# Calculated minimum optical phonon frequency and volume per atom: crystals that contain indium

Calculated minimum optical phonon frequency and volume per atom of 9 crystals that contain indium are given below. Method: PET-OMat-S. Program: UPET.

```
crystal                min. optical phonon at Γ (cm⁻¹)  volume per atom (Å³)
InAgAsCl (I2_12_12_1)                             18.3                  30.1
In8P3N5 (P3m1)                                    28.1                  19.6
AlIn3Au2 (Cmmm)                                   30.5                  23.1
Ga2InSbAs2 (P3m1)                                 39.6                  27.9
AlIn2AsN2 (Pm)                                    40.7                  17.6
Al3In3Co2Ag2 (Pm)                                 50.9                  18.2
GaIn2P3 (Imm2)                                    66.1                  24.5
LuMnIn2Ni4 (R-3m)                                 72.0                  15.2
TaInCoRu (P4mm)                                  104.8                  15.7
```

Minimum optical phonon frequency and volume per atom tend to move in opposite directions: where minimum optical phonon frequency is higher, volume per atom is mostly smaller. Against the tendency: minimum optical phonon frequency 39.6 cm⁻¹ for Ga2InSbAs2 and 28.1 cm⁻¹ for In8P3N5, volume per atom 27.9 Å³ and 19.6 Å³. The volume per atom of Ga2InSbAs2 is thus larger despite its higher minimum optical phonon frequency. Of the crystals listed, 3 contain arsenic. Their mean volume per atom is 25.2 Å³, against 19.4 Å³ for the others. Volume per atom ranges from 15.2 Å³ for LuMnIn2Ni4 to 30.1 Å³ for InAgAsCl.